Below are the distance to the site's neighbours and change in volume per atom of 11 point defects in crystals that contain germanium. All values come from PET-OMat-S calculations run in UPET.

| crystal | crystal structure | defect | mean distance to neighbours (Å) | change in volume (%) |
|---|---|---|---|---|
| Si5Ge7 | C2 | 20% Ga | 2.454 | 1.864 |
| WGe2 | I4/mmm | Mo-doped, cell of 27 atoms | 2.734 | -0.047 |
| SiGe | P2/m | Bi-doped, cell of 24 atoms | 2.676 | 3.194 |
| Si4GeSn3 | P2 | As-doped, cell of 32 atoms | 2.585 | -1.296 |
| Y3Ge5 | P-62c | Ca-doped, cell of 32 atoms | 3.178 | 0.596 |
| Si9GeSnC | Cm | 3.7% Co | 2.179 | -0.330 |
| Si7Ge3 | Imm2 | 14.3% As | 2.496 | 2.424 |
| NbWSi3Ge | Pm | Ga-doped, cell of 24 atoms | 2.730 | 0.829 |
| Pt2SiGe | P2_1/m | Bi-doped, cell of 32 atoms | 2.886 | 3.290 |
| SiGe7 | Cm | Mn-doped, cell of 32 atoms | 2.448 | 0.413 |
| Si5GeN8 | Pm | In-doped, cell of 28 atoms | 2.025 | 5.194 |

The change in volume per atom is largest for In-doped Si5GeN8 (5.194 %) and smallest for As-doped Si4GeSn3 (-1.296 %). The change in volume per atom does not follow the distance to the site's neighbours in any obvious way here.